Table of band gap and effective hole mass for crystals of space group P4/mmm that contain oxygen

The table lists the band gap and effective hole mass of 7 crystals of space group P4/mmm that contain oxygen. All values were calculated with PBEsol in VASP 6.6.1. The band gaps here come from PBEsol. These are usually smaller than measured band gaps.

| crystal | band gap (eV) | hole mass (mₑ) |
|---|---|---|
| SrCaZrSnO6 | 2.1 | 1.415 |
| Sr3Ti2SnO9 | 1.8 | 1.119 |
| CsNb2SbO7 | 1.5 | 0.905 |
| ScTa2AgO7 | 1.4 | 1.153 |
| NbGaPb2O6 | 1.1 | 0.470 |
| NbAlPb2O6 | 0.8 | 0.444 |
| HfSnSO2 | 0.6 | 0.114 |

SrCaZrSnO6 has the largest effective hole mass in the table, at 1.415 mₑ. HfSnSO2 has the smallest effective hole mass, at 0.114 mₑ. There is a trend in the table. Crystals with a larger effective hole mass tend to have a larger band gap. An exception is ScTa2AgO7. Its effective hole mass is larger than that of Sr3Ti2SnO9, at 1.153 mₑ against 1.119 mₑ. Its band gap is smaller, though, at 1.4 eV against 1.8 eV.